For 11 crystals that contain ruthenium I have computed the phonon-limited resistivity at 300 K and density of states near the Fermi level with PBEsol, using ABINIT 10.8.3. The results are collected in the table below.

| crystal | resistivity from phonons at 300 K (μΩ cm) | DOS within 0.2 eV of the Fermi level (states/eV per atom) |
|---|---|---|
| RuB2 (P6_3/mmc) | 37 | 0.351 |
| TiAlRu2 (Heusler) | 21 | 0.884 |
| Ti2RuMo (Heusler) | 10 | 0.945 |
| Ta3Ru (Fm-3m) | 9 | 0.581 |
| ScRu (CsCl type) | 8 | 0.902 |
| Al2NiRu (Heusler) | 7 | 0.402 |
| ZrRu (CsCl type) | 6 | 0.302 |
| HfRu (CsCl type) | 6 | 0.231 |
| TiRu (CsCl type) | 5 | 0.257 |
| RuSi (CsCl type) | 4 | 0.116 |
| Al2RhRu (Heusler) | 3 | 0.302 |

No crystal in the table exceeds Ti2RuMo in density of states near the Fermi level (0.945 states/eV per atom), and none falls below RuSi (0.116 states/eV per atom). On the whole, crystals with a higher density of states near the Fermi level also have a higher phonon-limited resistivity at 300 K, although the rule is not without exceptions. Consider ScRu and RuB2. The density of states near the Fermi level is 0.902 states/eV per atom for ScRu and 0.351 states/eV per atom for RuB2, so ScRu has the higher density of states near the Fermi level. Its phonon-limited resistivity at 300 K, however, is lower: 8 μΩ cm, as against 37 μΩ cm.